Maximum zone-centre phonon frequency without LO shift and density of states near the Fermi level calculated for crystals of space group P4/mmm that contain copper

The following table contains calculated values of maximum zone-centre phonon frequency without LO shift and density of states near the Fermi level for 13 crystals of space group P4/mmm that contain copper. The calculations were carried out in GPAW with PBE. No calculation is needed for the mean atomic mass, since it follows from the formula of each crystal.

| crystal | max. phonon at Γ, no LO shift (cm⁻¹) | mean atomic mass (u) | DOS within 0.2 eV of the Fermi level (states/eV per atom) |
|---|---|---|---|
| Al2Cu | 339 | 39 | 0.31 |
| ZnCuO2 | 435 | 40 | 0.38 |
| Al2NiCu | 347 | 44 | 0.24 |
| CuGePF | 400 | 47 | 0.17 |
| AlCu3 | 283 | 54 | 0.31 |
| Al2CuRh | 351 | 55 | 0.31 |
| MnZn2Cu | 236 | 62 | 0.49 |
| CoCu2Ag | 235 | 73 | 0.78 |
| Al2CuIr | 379 | 77 | 0.28 |
| NbCu | 227 | 78 | 0.87 |
| CuRu | 240 | 82 | 1.44 |
| GaCuTeSe | 172 | 85 | 0.45 |
| Zr4CuHg | 193 | 105 | 0.85 |

The maximum zone-centre phonon frequency without LO shift ranges from 172 cm⁻¹ for GaCuTeSe to 435 cm⁻¹ for ZnCuO2. As a rule, crystals with a higher maximum zone-centre phonon frequency without LO shift are seen to have a lower mean atomic mass, although there are exceptions. An exception to this tendency is formed by Al2CuIr and AlCu3. The maximum zone-centre phonon frequency without LO shift of Al2CuIr is higher (379 cm⁻¹ against 283 cm⁻¹), yet its mean atomic mass (77 u) is higher than that of AlCu3 (54 u).